# Computed bulk modulus, elastic constant C44, elastic constant C13 and mean nearest-neighbour distance of crystals of space group P4/mmm that contain gold

We calculated bulk modulus, elastic constant C44, elastic constant C13 and mean nearest-neighbour distance for 9 crystals of space group P4/mmm that contain gold. The method was PET-OMat-S. The program was UPET. The results are listed below.

| crystal | bulk modulus (GPa) | C44 (GPa) | C13 (GPa) | mean nearest-neighbour distance (Å) |
|---|---|---|---|---|
| AlNi6Au | 183 | 101.7 | 155.50 | 2.52 |
| Mn6AlAuC2 | 149 | 67.8 | 91.58 | 2.09 |
| Zn2CoAu | 132 | 68.0 | 119.57 | 2.58 |
| Mn2AuSi | 119 | 70.9 | 101.86 | 2.54 |
| Li2TiAu | 53 | 38.8 | 45.75 | 2.68 |
| K2InAuI6 | 20 | 3.6 | 12.82 | 3.14 |
| CsNaAu2 | 16 | 7.4 | 7.19 | 3.21 |
| CsKAu2 | 12 | 6.9 | 9.88 | 3.55 |
| CsRbAu2 | 11 | 6.6 | 6.51 | 3.68 |

A higher elastic constant C13 tends to go with a higher bulk modulus. Compare Zn2CoAu with Mn6AlAuC2. The elastic constant C13 of Zn2CoAu, 119.57 GPa, is higher than the 91.58 GPa of Mn6AlAuC2. The bulk modulus of Zn2CoAu, 132 GPa, is lower than the 149 GPa of Mn6AlAuC2. This goes against the tendency. The series CsNaAu2 7.19 GPa, CsKAu2 9.88 GPa, CsRbAu2 6.51 GPa replaces one element by the next one down its group. The elastic constant C13 does not follow a single direction. The elastic constant C13 ranges from 6.51 GPa for CsRbAu2 to 155.50 GPa for AlNi6Au.